Ionisation energy, minimum direct gap and electron affinity of films that contain oxygen

Using Quantum ESPRESSO at the PBE+D3(BJ) level, we have calculated the ionisation energy, minimum direct gap and electron affinity of 18 films that contain oxygen, and the table below sets them side by side. The crystal structures used here had been relaxed beforehand with PBE.

| crystal | crystal structure | film | ionisation energy (eV) | minimum direct gap (eV) | electron affinity (eV) |
|---|---|---|---|---|---|
| RbClO3(11-20) | R3m | 12.1 Å | 6.34 | 5.302 | 1.120 |
| LaClO(100) | P4/nmm | 4.1 Å | 6.93 | 4.774 | 2.199 |
| SiO2(100) | – | 8 Å, O at the surface | 8.61 | 4.600 | 4.015 |
| Al2O3(11-20) | R-3 | 9.7 Å | 7.35 | 3.703 | 3.650 |
| MgO(001) | rock salt | 12.7 Å | 5.24 | 3.625 | 1.619 |
| LaLuO3(11-20) | P3m1 | 7.5 Å | 4.18 | 3.079 | 1.359 |
| Mg2SO(110) | P4/mmm | 19.4 Å | 5.55 | 3.063 | 2.492 |
| BaHgO2(11-20) | R-3m | 8.4 Å | 4.23 | 2.388 | 2.060 |
| GeO2(001) | P4_12_12 | 9.1 Å | 8.06 | 1.922 | 6.141 |
| Bi2SeO2(101) | I4/mmm | 3.7 Å | 5.13 | 1.916 | 3.437 |
| Ge2N2O(110) | – | 9 Å, N at the surface | 6.81 | 1.866 | 5.124 |
| Si2SO3(100) | – | 8 Å, S at the surface | 4.39 | 1.476 | 3.675 |
| GeSnO4(010) | Pmn2_1 | 9.3 Å | 8.04 | 1.457 | 6.578 |
| CdO(110) | zinc blende | 7.3 Å | 5.67 | 0.652 | 5.020 |
| Ge2Sn3O10(001) | – | 8 Å, Ge at the surface | 7.37 | 0.638 | 6.859 |
| Cs2O(11-20) | – | 8 Å, Cs at the surface | 2.02 | 0.629 | 1.433 |
| SnO2(001) | – | 8 Å, Sn at the surface | 6.43 | 0.472 | 5.960 |
| CsKO(11-20) | – | 8 Å, K at the surface | 1.87 | 0.466 | 1.435 |

We can see a general tendency here: where the ionisation energy is higher, the electron affinity is mostly larger as well. RbClO3(11-20) is one case that doesn't fit. Its ionisation energy of 6.34 eV is higher than the 4.23 eV of BaHgO2(11-20). Its electron affinity of 1.120 eV is smaller than the 2.060 eV of BaHgO2(11-20). For the 4 crystals that contain germanium, the mean ionisation energy is 7.57 eV, and for all the others it is 5.28 eV. Compare LaClO(100) with Ge2N2O(110): their ionisation energy is almost the same, 6.93 eV against 6.81 eV, while their electron affinity stands well apart, 2.199 eV against 5.124 eV.